We ran PBE calculations in the unnamed code on 10 crystals that contain germanium and collected their density of states near the Fermi level and density in the table below. The mean atomic mass column is taken from the formula, not from any of the runs. Calculations of this kind do not tell us whether all of these crystals can be made, and some of them exist only on paper.

```
crystal     structure  DOS within 0.2 eV of the Fermi level (states/eV per atom)  mean atomic mass (u)  density (g/cm³)
Mg2ZnGeS4        P4mm                                                       0.05                    39            3.595
NiPdSi4Ge2         Pm                                                       0.29                    53            5.207
Cu2GeSe3         Imm2                                                       0.17                    73            5.404
Ti2V2SiGe        P4mm                                                       0.58                    50            5.559
TiZn2Ge        P4/mmm                                                       0.37                    63            6.883
MnGe2          I4/mcm                                                       0.56                    67            7.488
Ge2Pb3C          P3m1                                                       0.28                   130            7.519
Pd2SiGe        Pmc2_1                                                       0.25                    78            8.224
Pt2SiGe        Pmc2_1                                                       0.25                   123           12.611
PtGe             Pnma                                                       0.26                   134           13.173
```

There is a rough trend in the table: a higher mean atomic mass mostly comes with a higher density. An exception to watch for is Cu2GeSe3. Its mean atomic mass of 73 u is above the 63 u of TiZn2Ge, and still its density (5.404 g/cm³) is lower than that of TiZn2Ge (6.883 g/cm³). The volume per atom of Cu2GeSe3 is 22.4 Å³, against 15.2 Å³ for TiZn2Ge. That is why Cu2GeSe3 is the less dense of the two even though its atoms are heavier, as density is mean atomic mass divided by volume per atom.